All values in the table are calculated results: the electron affinity, ionisation energy and minimum direct gap of 7 films with (110) faces, obtained with HSEsol in VASP 6.6.1. All crystal structures come from an earlier relaxation with PBEsol.

```
crystal        crystal structure                     film  electron affinity (eV)  ionisation energy (eV)  minimum direct gap (eV)
CaCl2(110)              fluorite                    4.7 Å                    1.60                    7.56                     5.96
SiO2(110)                  I-42d                    7.1 Å                    4.06                    9.39                     5.37
HfTiO4(110)               I4_1md                    9.4 Å                    4.18                    8.75                     4.57
Zn5Te2S3(110)                  –  10 Å, Te at the surface                    3.16                    5.14                     2.18
AgBr(110)                      –  14 Å, Ag at the surface                    4.36                    6.27                     2.04
HgTe(110)            zinc blende                    9.2 Å                    4.14                    5.36                     1.21
GaN(110)                       –   8 Å, Ga at the surface                    4.91                    5.09                     0.41
```

Most of the time, the crystals whose ionisation energy is higher are also the ones whose minimum direct gap is larger. SiO2(110) and CaCl2(110) depart from this pattern. The ionisation energy is higher for SiO2(110) (9.39 eV) than for CaCl2(110) (7.56 eV), yet the minimum direct gap of SiO2(110), at 5.37 eV, is smaller than the 5.96 eV found for CaCl2(110). The ionisation energy ranges from 5.09 eV for GaN(110) up to 9.39 eV for SiO2(110).